Listed below are 10 films with (001) faces together with their ionisation energy, electron affinity and band gap. Each value comes from a calculation with MS2 in VASP. Before these calculations, the structures were relaxed with PBEsol.

```
crystal        crystal structure                     film  ionisation energy (eV)  electron affinity (eV)  band gap (eV)
MgS(001)               rock salt                    5.2 Å                    5.99                   2.181          3.809
HfTiO4(001)                 P2_1                   15.1 Å                    4.48                   1.596          2.882
WPbO4(001)                I4_1/a                   11.9 Å                    7.16                   4.178          2.985
Sr2PbSe3(001)                  –   9 Å, Sr at the surface                    4.07                   2.718          1.349
Na2Li3F5(001)                  –  10 Å, Na at the surface                    6.52                   0.574          5.942
Bi2Se3(001)                 Pnma                   11.4 Å                    5.55                   4.300          1.246
SnF2(001)               P4_12_12                   12.4 Å                    5.84                   2.376          3.466
RbTcO4(001)               I4_1/a                    6.5 Å                    7.59                   3.726          3.865
ZnO(001)               rock salt                    6.4 Å                    5.11                   4.310          0.802
PbSe(001)                      –   9 Å, Pb at the surface                    4.58                   3.665          0.915
```

The band gap ranges from 0.802 eV for ZnO(001) to 5.942 eV for Na2Li3F5(001). The band gap and the ionisation energy mostly move in the same direction. A crystal with a larger band gap usually also has a higher ionisation energy. One exception: Sr2PbSe3(001) has a larger band gap than ZnO(001) (1.349 eV against 0.802 eV), while the ionisation energy of Sr2PbSe3(001) is lower (4.07 eV against 5.11 eV). A further exception appears for MgS(001) and WPbO4(001). Although the band gap of MgS(001) (3.809 eV) is larger than that of WPbO4(001) (2.985 eV), the ionisation energy of MgS(001), 5.99 eV, is lower than the 7.16 eV found for WPbO4(001). Averaged over the 3 crystals that contain selenium, the band gap is 1.170 eV, compared with 3.393 eV for the rest.